In this table, 7 point defects in crystals that contain strontium appear with their maximum atomic spin moment and maximum atomic orbital moment. None of the numbers were measured. All were calculated with PBEsol+SOC in VASP. Before these calculations, the crystal structures had been relaxed with r2SCAN.

```
crystal   crystal structure                      defect  max. spin moment of an atom (μB)  max. orbital moment of an atom (μB)
SrO               rock salt  Si-doped, cell of 32 atoms                               0.5                                 0.01
SrPdAs             P6_3/mmc  Co-doped, cell of 24 atoms                               1.5                                 0.08
SrO2                   Cmcm   Y-doped, cell of 36 atoms                               0.4                                 0.00
Sr2In2O5               Ima2   P-doped, cell of 36 atoms                               0.3                                 0.00
SrTiO3               I4/mcm  Ru-doped, cell of 40 atoms                               1.3                                 0.17
SrMoO4               I4_1/a  Ti-doped, cell of 24 atoms                               0.5                                 0.01
SrRu2O6               P-31m  Cl-doped, cell of 27 atoms                               0.6                                 0.01
```

The largest maximum atomic spin moment in the table belongs to Co-doped SrPdAs, at 1.5 μB, and the smallest to P-doped Sr2In2O5, at 0.3 μB. Crystals with a larger maximum atomic orbital moment mostly have a larger maximum atomic spin moment as well, though the rule does not hold for every pair. Against this tendency, Ru-doped SrTiO3 has a larger maximum atomic orbital moment than Co-doped SrPdAs (0.17 μB against 0.08 μB) but a smaller maximum atomic spin moment (1.3 μB against 1.5 μB).